Each row of the table is one of 12 point defects in crystals that contain selenium, and the columns give the distance to the site's neighbours and change in volume per atom. These numbers were not measured but calculated, with PBE in Quantum ESPRESSO.

```
crystal	crystal structure	defect	mean distance to neighbours (Å)	change in volume (%)
PdSe2	Pa-3	12.5% Co	2.437	-2.594
CoSe2	Pa-3	6.25% Te	2.551	2.006
ZnCd5Se5S	Cm	10% Au	2.605	-1.093
MnSe	NiAs type	Co-doped, cell of 36 atoms	2.626	-1.373
MgSe	rock salt	P-doped, cell of 54 atoms	2.668	-0.273
SrAgSeF	P4/nmm	25% As	2.674	0.501
ZnCdSeS	P3m1	11.1% Sb	2.757	1.177
HgCdSe2	P3m1	Sb-doped, cell of 36 atoms	2.781	0.987
Zr2FeRuSe2	R3m	12.5% As	2.799	0.024
Cd4Te3Se	P3m1	8.33% Sb	2.800	-0.263
MgPbSeS	Cm	25% Cl, −1.6% biaxial strain in the (11-20) plane	2.941	0.853
PbSe	rock salt	25% Bi	3.101	-0.577
```

It is natural to ask whether the change in volume per atom and the distance to the site's neighbours are linked. For the crystals in this table, there is no clear sign that they are. Among these crystals, the distance to the site's neighbours is largest for PbSe with 25% Bi, where it reaches 3.101 Å. It is smallest for PdSe2 with 12.5% Co, at 2.437 Å.